Listed here are 7 crystals that contain gallium with their density, mean nearest-neighbour distance, density of states near the Fermi level and formation energy. I obtained every value from PBEsol calculations run in VASP.

| crystal | density (g/cm³) | mean nearest-neighbour distance (Å) | DOS within 0.2 eV of the Fermi level (states/eV per atom) | formation energy (eV/atom) |
|---|---|---|---|---|
| Ga3Bi2As (P3m1) | 6.8 | 2.594 | 0.1 | -0.0133 |
| AlGaSbP3 (Imm2) | 3.7 | 2.420 | 0.4 | -0.0556 |
| AlGaAsP3 (P3m1) | 3.4 | 2.369 | 0.2 | -0.1039 |
| Zr3Ga2Cu4 (P-62m) | 7.9 | 2.529 | 0.6 | -0.3938 |
| ScNbGa2 (Pmmm) | 6.8 | 2.808 | 0.6 | -0.4490 |
| LaGaInNi (Cmmm) | 7.5 | 2.637 | 0.7 | -0.5303 |
| ZnGaAuO4 (R3m) | 8.0 | 1.999 | 0.3 | -1.0303 |

I find the largest value of formation energy for Ga3Bi2As, -0.0133 eV/atom, and the smallest for ZnGaAuO4, -1.0303 eV/atom. On the whole, the density falls as the formation energy rises, though not for every pair. Ga3Bi2As goes against this. Its formation energy is higher than that of AlGaAsP3 (-0.0133 eV/atom against -0.1039 eV/atom), yet its density is higher (6.8 g/cm³ against 3.4 g/cm³).